This covers 10 point defects in crystals that contain nitrogen. The change in volume per atom, distance to the site's neighbours and substitution energy in the table were all obtained from LDA calculations in the unnamed plane-wave code.

```
crystal	crystal structure	defect	change in volume (%)	mean distance to neighbours (Å)	substitution energy (eV)
Sc3In2N5	R-3m	Al-doped, cell of 30 atoms	-2.281	2.1333	-2.590
YSc2In2N5	Imm2	O-doped, cell of 30 atoms	-0.013	2.3210	-2.585
Si3Ge3N8	Imm2	Al-doped, cell of 28 atoms	0.224	1.8613	-0.738
Ta2W2CN3	Cmm2	Nb-doped, cell of 32 atoms	0.376	2.2021	-1.913
MoN	P6_3/mmc	Nb-doped, cell of 32 atoms	0.489	2.1373	-1.604
Ta2NbN3	R32	Hf-doped, cell of 24 atoms	0.642	2.2342	-0.364
InN	wurtzite	Pb-doped, cell of 36 atoms	1.139	2.2005	1.774
Al2Ga2PN3	Pm	O-doped, cell of 32 atoms	1.340	2.1412	-1.384
Sc3InN4	Cmmm	Ge-doped, cell of 32 atoms	5.091	2.4566	6.571
H4NF	P6_3mc	Si-doped, cell of 36 atoms	9.010	1.5689	7.028
```

Of all the crystals listed, Si-doped H4NF has the highest substitution energy and Al-doped Sc3In2N5 the lowest substitution energy: 7.028 eV and -2.590 eV, respectively. Going up in change in volume per atom, the substitution energy mostly goes up as well: a larger change in volume per atom tends to come with a higher substitution energy. One exception is Nb-doped MoN compared with Al-doped Si3Ge3N8: the change in volume per atom of Nb-doped MoN is larger (0.489 % against 0.224 %), but its substitution energy is lower, at -1.604 eV against -0.738 eV.